Calculated outward shift of the neighbours, defect formation energy and density of states near the Fermi level of point defects in crystals that contain niobium

The table lists the outward shift of the neighbours, defect formation energy and density of states near the Fermi level of 11 point defects in crystals that contain niobium, calculated with r2SCAN in the unnamed code.

```
crystal	crystal structure	defect	mean outward shift of neighbours (Å)	defect formation energy (eV)	DOS within 0.4 eV of the Fermi level (states/eV per atom)
Ta5NbN6	Pm	Nb-on-Ta antisite (site 5 of 5), cell of 24 atoms	0.01	0.02	0.10
TaNb4Mo5	P4/mmm	Nb-on-Ta antisite, cell of 40 atoms	0.00	0.14	0.70
NbAlCo2	Heusler	Al-on-Nb antisite, cell of 32 atoms	-0.01	0.31	0.30
Nb4Sn3	I4/mmm	Nb vacancy (10-fold site), cell of 34 atoms	0.00	1.96	0.55
NbWSi2C4	P3m1	W vacancy, cell of 31 atoms	0.11	1.97	0.26
Nb3CN2	P-6m2	C vacancy, cell of 23 atoms	0.03	2.06	0.30
Ta7Nb9	Pm-3m	Ta vacancy (site 1 of 3), cell of 31 atoms	-0.18	2.45	1.16
Ta6Nb	R-3	Nb vacancy, cell of 34 atoms	-0.14	3.15	1.24
NbCuPd6	P4/mmm	Nb vacancy, cell of 31 atoms	0.00	3.48	0.89
Ti2NbSi2	P4/mbm	Si vacancy, cell of 29 atoms	0.00	3.55	0.59
TaNbP2	Cm	Ta vacancy (site 1 of 3), cell of 35 atoms	-0.02	4.59	0.35
```

The largest outward shift of the neighbours in the table belongs to the W vacancy in NbWSi2C4 (0.11 Å), the smallest outward shift of the neighbours to the Ta vacancy in Ta7Nb9 (-0.18 Å). Across the table, a higher density of states near the Fermi level generally occurs with a smaller outward shift of the neighbours. Compared with the Ta vacancy in TaNbP2, the Nb vacancy in NbCuPd6 has a higher density of states near the Fermi level (0.89 states/eV per atom versus 0.35 states/eV per atom) and yet a larger outward shift of the neighbours (0.00 Å versus -0.02 Å). The 5 crystals that contain tantalum have a mean outward shift of the neighbours of -0.07 Å, the others one of 0.02 Å.

The energies listed are for neutral defects. Atoms removed or added are exchanged with the pure elements.